Computed density, formation energy, mean nearest-neighbour distance and band gap, crystals that contain zinc

Calculated values of density, formation energy, mean nearest-neighbour distance and band gap follow for 19 crystals that contain zinc. Method: LDA. Program: Quantum ESPRESSO 7.5.

```
crystal,structure,density (g/cm³),formation energy (eV/atom),mean nearest-neighbour distance (Å),band gap (eV)
Zn2IBr3,P-6m2,4.860,-0.77,2.52,0.00
Zn4SiIBr3,P-43m,4.478,-0.14,2.63,0.00
MgZn,CsCl type,4.549,-0.06,2.77,0.00
ZnCd3O4,Pm-3m,8.139,-1.25,2.28,0.00
ZnCu3,R-3m,9.373,-0.03,2.49,0.00
ZnTe,NiAs type,7.240,-0.12,2.81,0.00
KZn2Al2,I4/mmm,3.664,0.10,2.72,0.00
ZnSe,rock salt,6.780,-0.40,2.60,0.00
ZnCdNi4O8,F-43m,6.476,-1.17,1.93,0.00
ZnIn2AgPt4,P4/mmm,15.797,-0.42,2.74,0.00
Zn2HgS3,P3m1,5.795,-0.64,2.32,0.60
ZnCd2Te3,I-4m2,6.031,-0.34,2.69,0.73
ZnSe,zinc blende,5.566,-0.66,2.41,1.25
ZnGa2Se4,I-4,5.465,-0.60,2.40,1.43
Zn2GeSe2S2,P-42m,4.743,-0.57,2.30,1.49
ZnS,R3m,4.354,-0.90,2.29,2.16
Zn2PHO5,P-1,4.359,-2.04,1.51,3.48
ZnSiO3,R-3,5.377,-2.55,1.80,4.24
MgZnF4,Cmmm,4.268,-3.13,1.96,4.90
```

Of the crystals listed, ZnTe has the largest mean nearest-neighbour distance (2.81 Å). The smallest belongs to Zn2PHO5 (1.51 Å). The mean nearest-neighbour distance and the formation energy broadly rise together in this table.

Not every pair follows the tendency. ZnIn2AgPt4 has a larger mean nearest-neighbour distance than ZnCu3 (2.74 Å and 2.49 Å), but its formation energy is lower (−0.42 eV/atom and −0.03 eV/atom). For ZnCdNi4O8 and MgZnF4 the mean nearest-neighbour distance is nearly equal, 1.93 Å against 1.96 Å, whilst the formation energy is −1.17 eV/atom against −3.13 eV/atom. Whether every one of these crystals can actually be made is not something these calculations reveal. Some are known only on paper.